### Calculated mean nearest-neighbour distance and minimum direct gap of single layers that contain selenium

Using LDA as implemented in SIESTA 5.4.2, the mean nearest-neighbour distance and minimum direct gap were calculated for 12 single layers that contain selenium. The results are shown below.

```json
[
  {"crystal": "Ga2In2SeS3", "mean nearest-neighbour distance (Å)": 2.3876, "minimum direct gap (eV)": 2.2},
  {"crystal": "GaIn2Se3", "mean nearest-neighbour distance (Å)": 2.5072, "minimum direct gap (eV)": 2.0},
  {"crystal": "W2MoSe3S3", "mean nearest-neighbour distance (Å)": 2.4317, "minimum direct gap (eV)": 1.8},
  {"crystal": "W2MoSe6", "mean nearest-neighbour distance (Å)": 2.5317, "minimum direct gap (eV)": 1.6},
  {"crystal": "W2TeSe3", "mean nearest-neighbour distance (Å)": 2.5661, "minimum direct gap (eV)": 1.5},
  {"crystal": "HfSe2", "mean nearest-neighbour distance (Å)": 2.6402, "minimum direct gap (eV)": 1.3},
  {"crystal": "Bi2Sb2Te5Se", "mean nearest-neighbour distance (Å)": 3.0151, "minimum direct gap (eV)": 1.1},
  {"crystal": "Sb2TeSe2", "mean nearest-neighbour distance (Å)": 2.9056, "minimum direct gap (eV)": 1.0},
  {"crystal": "Ga3Tl3Te2Se4", "mean nearest-neighbour distance (Å)": 2.5517, "minimum direct gap (eV)": 1.0},
  {"crystal": "Sb3AsTe3Se3", "mean nearest-neighbour distance (Å)": 2.8142, "minimum direct gap (eV)": 0.8},
  {"crystal": "ScGe2SbSe5", "mean nearest-neighbour distance (Å)": 2.7334, "minimum direct gap (eV)": 0.8},
  {"crystal": "ZrHfSe4", "mean nearest-neighbour distance (Å)": 2.6474, "minimum direct gap (eV)": 0.4}
]
```

The largest minimum direct gap in the table is that of Ga2In2SeS3, at 2.2 eV. At the other end stands ZrHfSe4, with 0.4 eV. Crystals with a larger mean nearest-neighbour distance mostly have a smaller minimum direct gap.

Not every pair follows this. Although Bi2Sb2Te5Se has a larger mean nearest-neighbour distance than ZrHfSe4 (3.0151 Å against 2.6474 Å), its minimum direct gap is larger (1.1 eV against 0.4 eV). The trend also fails for HfSe2 and Ga3Tl3Te2Se4: HfSe2 has the larger mean nearest-neighbour distance of the two (2.6402 Å against 2.5517 Å), but its minimum direct gap is larger, 1.3 eV compared with 1.0 eV for Ga3Tl3Te2Se4. Averaged over the 3 crystals that contain gallium, the minimum direct gap is 1.7 eV, against 1.1 eV for the remaining crystals. HfSe2 and ZrHfSe4 have nearly the same mean nearest-neighbour distance (2.6402 Å and 2.6474 Å), but clearly different minimum direct gaps (1.3 eV and 0.4 eV).